For 6 crystals with the rock-salt structure that contain sulfur, the maximum zone-centre phonon frequency without LO shift, lattice parameter a, Young's modulus and density were calculated with LDA using VASP. The results are tabulated below.

```
crystal  max. phonon at Γ, no LO shift (cm⁻¹)   a (Å)  Young's modulus (GPa)  density (g/cm³)
BaS                                    153.97  6.3063                     70            4.486
SnS                                     62.95  5.7005                     88            5.430
SrS                                    194.30  5.9144                     92            3.842
LaS                                    275.44  5.7706                    116            5.910
MgS                                    254.14  5.1326                    142            2.769
ZrS                                    270.22  5.1421                    174            6.023
```

In general, the Young's modulus was lower where the lattice parameter a was larger. SrS (lattice parameter a 5.9144 Å, Young's modulus 92 GPa) and SnS (lattice parameter a 5.7005 Å, Young's modulus 88 GPa) did not fit: the crystal with the larger lattice parameter a had the higher Young's modulus. The highest Young's modulus in the table belonged to ZrS (174 GPa), the lowest to BaS (70 GPa).